This table covers 13 point defects in crystals that contain germanium. Their change in volume per atom, substitution energy and distance to the site's neighbours were calculated in the unnamed code at the HSE06 level.

| crystal | crystal structure | defect | change in volume (%) | substitution energy (eV) | mean distance to neighbours (Å) |
|---|---|---|---|---|---|
| Sc2Ge2O7 | C2/m | Sn-doped, cell of 33 atoms | 2.08 | 1.249 | 1.9322 |
| ZnGeO3 | R3c | Cd-doped, cell of 40 atoms | 1.25 | 1.300 | 2.1074 |
| HfCo4Ge6 | I-42m | Sb-doped, cell of 33 atoms | 1.63 | 0.901 | 2.3998 |
| Sc3GeN2 | P6_3/mmc | As-doped, cell of 36 atoms | 3.94 | 3.164 | 2.4998 |
| Cu2GeS3 | Imm2 | Sb-doped, cell of 30 atoms | 2.59 | 2.364 | 2.5171 |
| ZnGeAs2 | I-42d | Pb-doped, cell of 40 atoms | 1.66 | 0.700 | 2.6630 |
| Zn2GeSnAs4 | I-4 | Pb-doped, cell of 40 atoms | 0.50 | 0.673 | 2.6809 |
| Ni2Ge | P6_3/mmc | Au-doped, cell of 36 atoms | 2.17 | 0.983 | 2.6820 |
| V3Ge | Pm-3n | Sb-doped, cell of 32 atoms | 1.28 | 0.346 | 2.7153 |
| ZnGeSb2 | I-42d | Te-doped, cell of 32 atoms | 1.11 | 0.420 | 2.7423 |
| CaAu2Ge2 | I4/mmm | Sb-doped, cell of 25 atoms | 2.27 | −0.052 | 2.8055 |
| Hf5Ge3 | P6_3/mcm | Sb-doped, cell of 32 atoms | 1.17 | 0.678 | 2.9809 |
| Hf2Ge | I4/mcm | Ta-doped, cell of 24 atoms | −1.12 | 0.425 | 3.1831 |

On the whole, entries whose distance to the site's neighbours is larger show a lower substitution energy. Compare As-doped Sc3GeN2 and Sn-doped Sc2Ge2O7: As-doped Sc3GeN2 has the larger distance to the site's neighbours, 2.4998 Å against 1.9322 Å, yet its substitution energy of 3.164 eV is higher than the 1.249 eV found for Sn-doped Sc2Ge2O7. Of all entries, As-doped Sc3GeN2 has the highest substitution energy, at 3.164 eV, and Sb-doped CaAu2Ge2 the lowest, at −0.052 eV.